## Values of mean nearest-neighbour distance, band gap and formation energy in a set of crystals of space group C2

We calculated the mean nearest-neighbour distance, band gap and formation energy of 15 crystals of space group C2 with PBE, using Quantum ESPRESSO 7.5, and list them in the following table.

| crystal | mean nearest-neighbour distance (Å) | band gap (eV) | formation energy (eV/atom) |
|---|---|---|---|
| TiNbSi2Ge2 | 2.60 | 0.000 | -0.445 |
| TiMoN | 2.05 | 0.000 | -0.838 |
| Bi2AsPO8 | 1.74 | 3.384 | -1.531 |
| In3Au7 | 2.90 | 0.000 | -0.117 |
| Si3Ge2O10 | 1.66 | 4.431 | -2.289 |
| Zn2CdO3 | 2.04 | 0.179 | -1.246 |
| Ti2Si3Ge | 2.57 | 0.000 | -0.505 |
| SiO2 | 1.63 | 5.653 | -2.764 |
| In3Ag7 | 2.95 | 0.000 | -0.041 |
| Nb2ZnCdO7 | 1.92 | 3.231 | -2.148 |
| Nb4AsP3 | 2.55 | 0.000 | -0.939 |
| KLiTaNbO6 | 2.05 | 3.711 | -2.573 |
| GeSnO4 | 1.85 | 2.427 | -1.431 |
| Au4Br2N3Cl | 2.17 | 0.000 | 0.847 |
| Ta3Si4Ge2 | 2.60 | 0.000 | -0.368 |

The highest formation energy in the table belongs to Au4Br2N3Cl (0.847 eV/atom), the lowest formation energy to SiO2 (-2.764 eV/atom). Across the table, a higher formation energy generally occurs with a smaller band gap. Compared with Nb2ZnCdO7, Bi2AsPO8 has a higher formation energy (-1.531 eV/atom versus -2.148 eV/atom) and yet a larger band gap (3.384 eV versus 3.231 eV). Averaged over the 7 crystals that contain oxygen, the formation energy is -1.997 eV/atom, against -0.301 eV/atom for the rest. The calculations say nothing about whether every one of these crystals can be made. Some are purely hypothetical.